For 16 films that contain titanium, the work function and density of states near the Fermi level were calculated with PBE, using CP2K 2026.2, and are given below. The calculations used structures previously relaxed with PBEsol.

```json
[
  {"crystal": "Ti2GaSeS2(100)", "crystal structure": "C2", "film": "7.1 Å", "work function (eV)": 3.83, "DOS within 0.2 eV of the Fermi level (states/eV per atom)": 0.646},
  {"crystal": "TiSi2(010)", "crystal structure": "Fddd", "film": "6.1 Å", "work function (eV)": 4.84, "DOS within 0.2 eV of the Fermi level (states/eV per atom)": 0.597},
  {"crystal": "TiN(110)", "crystal structure": "rock salt", "film": "13.4 Å", "work function (eV)": 3.07, "DOS within 0.2 eV of the Fermi level (states/eV per atom)": 0.413},
  {"crystal": "TiMoSi2(100)", "crystal structure": "Pmn2_1", "film": "3.9 Å", "work function (eV)": 4.49, "DOS within 0.2 eV of the Fermi level (states/eV per atom)": 0.870},
  {"crystal": "TiIrO4(100)", "crystal structure": "Cmmm", "film": "12.8 Å", "work function (eV)": 5.77, "DOS within 0.2 eV of the Fermi level (states/eV per atom)": 0.471},
  {"crystal": "TiNiSi(100)", "crystal structure": "Pnma", "film": "6.1 Å", "work function (eV)": 4.64, "DOS within 0.2 eV of the Fermi level (states/eV per atom)": 0.765},
  {"crystal": "TiTaVC3(110)", "crystal structure": "I4mm", "film": "8.6 Å", "work function (eV)": 3.90, "DOS within 0.2 eV of the Fermi level (states/eV per atom)": 0.353},
  {"crystal": "TiNbC2(10-10)", "crystal structure": "R-3m", "film": "4.5 Å", "work function (eV)": 4.15, "DOS within 0.2 eV of the Fermi level (states/eV per atom)": 0.701},
  {"crystal": "TiTa(100)", "crystal structure": "Cmmm", "film": "9.7 Å", "work function (eV)": 3.52, "DOS within 0.2 eV of the Fermi level (states/eV per atom)": 1.525},
  {"crystal": "TiSiGe(010)", "crystal structure": "Fdd2", "film": "10.8 Å", "work function (eV)": 3.83, "DOS within 0.2 eV of the Fermi level (states/eV per atom)": 0.644},
  {"crystal": "TiCrSb2(11-20)", "crystal structure": "P-3m1", "film": "8.1 Å", "work function (eV)": 4.28, "DOS within 0.2 eV of the Fermi level (states/eV per atom)": 0.607},
  {"crystal": "TiTaSi4(110)", "crystal structure": "–", "film": "8 Å, Si at the surface", "work function (eV)": 4.33, "DOS within 0.2 eV of the Fermi level (states/eV per atom)": 0.532},
  {"crystal": "HfTiSi4(001)", "crystal structure": "–", "film": "8 Å, Hf at the surface", "work function (eV)": 3.63, "DOS within 0.2 eV of the Fermi level (states/eV per atom)": 0.542},
  {"crystal": "ZrTiSi2(010)", "crystal structure": "Pmn2_1", "film": "6.7 Å", "work function (eV)": 2.65, "DOS within 0.2 eV of the Fermi level (states/eV per atom)": 0.511},
  {"crystal": "Ti3Ta2(11-20)", "crystal structure": "–", "film": "7 Å, Ta at the surface", "work function (eV)": 3.86, "DOS within 0.2 eV of the Fermi level (states/eV per atom)": 1.420},
  {"crystal": "Ti2AlCo4Ag(100)", "crystal structure": "Cmmm", "film": "9.1 Å", "work function (eV)": 4.18, "DOS within 0.2 eV of the Fermi level (states/eV per atom)": 0.667}
]
```

The highest density of states near the Fermi level in the table, 1.525 states/eV per atom, was found for TiTa(100). The lowest, 0.353 states/eV per atom, was found for TiTaVC3(110). Within this table, no clear connection was found between the work function of a crystal and its density of states near the Fermi level. Although Ti2GaSeS2(100) and Ti3Ta2(11-20) were almost equal in work function (3.83 eV and 3.86 eV), their density of states near the Fermi level was not: 0.646 states/eV per atom for Ti2GaSeS2(100) and 1.420 states/eV per atom for Ti3Ta2(11-20). Splitting the table into the 4 crystals that contain tantalum and the rest gave mean densities of states near the Fermi level of 0.958 states/eV per atom and 0.620 states/eV per atom.